## Crystals that contain cobalt: maximum atomic spin moment, density of states near the Fermi level and degree of spin polarisation near the Fermi level

This data set lists the maximum atomic spin moment, density of states near the Fermi level and degree of spin polarisation near the Fermi level of 12 crystals that contain cobalt. All values were calculated with LDA in SIESTA. The crystal structures had been relaxed beforehand with PBEsol, not with the method used for these calculations.

```
crystal      structure  max. spin moment of an atom (μB)  DOS within 0.2 eV of the Fermi level (states/eV per atom)  degree of spin polarisation (%)
Mn3Co2PtSb3       P3m1                              3.55                                                        0.4                            89.20
FeCo2Pd2          C2/m                              2.85                                                        1.0                            69.61
Fe3CoPd3            Cm                              2.80                                                        0.9                            69.33
Fe2CoNi5          Pmmm                              2.66                                                        0.7                            53.82
In2Fe4Co          R-3m                              2.42                                                        0.7                            17.85
Fe4Co4N         I4/mmm                              2.33                                                        1.1                            49.35
ScCo5           P6/mmm                              1.35                                                        1.7                            59.89
YCo5            P6/mmm                              1.34                                                        1.7                            64.90
SrCoAsO2        P4/mmm                              1.34                                                        1.1                            49.72
Co3Ni2IrRu2       Pmmm                              1.32                                                        1.4                            12.59
Al4Co4NiRu      P4/mmm                              0.83                                                        0.8                            36.76
TiAlCoIr          Pmmm                              0.40                                                        0.7                             1.35
```

At 3.55 μB, the maximum atomic spin moment of Mn3Co2PtSb3 is the largest in the table, whereas that of TiAlCoIr, at 0.40 μB, is the smallest. There is a broad tendency for a larger maximum atomic spin moment to go with a higher degree of spin polarisation near the Fermi level.

One counter-example is In2Fe4Co, whose maximum atomic spin moment of 2.42 μB is larger than the 1.34 μB of YCo5. Even so, its degree of spin polarisation near the Fermi level is lower, at 17.85 % compared with 64.90 %. YCo5 and Co3Ni2IrRu2 have nearly the same maximum atomic spin moment (1.34 μB and 1.32 μB) but clearly different values of degree of spin polarisation near the Fermi level (64.90 % and 12.59 %).